Each row holds one of 17 crystals of two elements, with its mean nearest-neighbour distance, elastic constant C12 and elastic constant C11 as calculated by WC in SIESTA 5.4.2.

```
crystal               mean nearest-neighbour distance (Å)  C12 (GPa)  C11 (GPa)
MgO (zinc blende)                                  1.9943     101.63        134
VN (WC type)                                       2.0517     207.20        659
Cu2Se (Pn-3m)                                      2.2542      56.91         57
HfN (WC type)                                      2.2851     158.12        475
Li3P (P6_3/mmc)                                    2.4917      23.00        102
CdS (wurtzite)                                     2.5131      60.95         91
Ni3Pd (Cu3Au type)                                 2.5386     191.40        306
Li3As (P6_3/mmc)                                   2.5561      19.74         98
HgSe2 (Pa-3)                                       2.5665      62.34         72
InAs (zinc blende)                                 2.6523      45.26         79
ScRu (CsCl type)                                   2.7498     108.17        264
Mg2Ge (antifluorite)                               2.7675      23.41        119
NiAu3 (Cu3Au type)                                 2.8012     186.87        214
TiAg (CsCl type)                                   2.8045     126.50        144
InAu (NiAs type)                                   2.8254      94.98         81
AuSn (NiAs type)                                   2.8400      85.23         98
Li2La (cubic Laves)                                3.1637      15.59         33
```

The elastic constant C11 and the elastic constant C12 tend to rise together: a higher elastic constant C11 usually comes with a higher elastic constant C12. Li3P breaks the pattern relative to HgSe2. Its elastic constant C11 is higher (102 GPa against 72 GPa), while its elastic constant C12 is lower (23.00 GPa against 62.34 GPa). The mean elastic constant C12 is 19.44 GPa among the 3 crystals that contain lithium and 107.78 GPa among the others.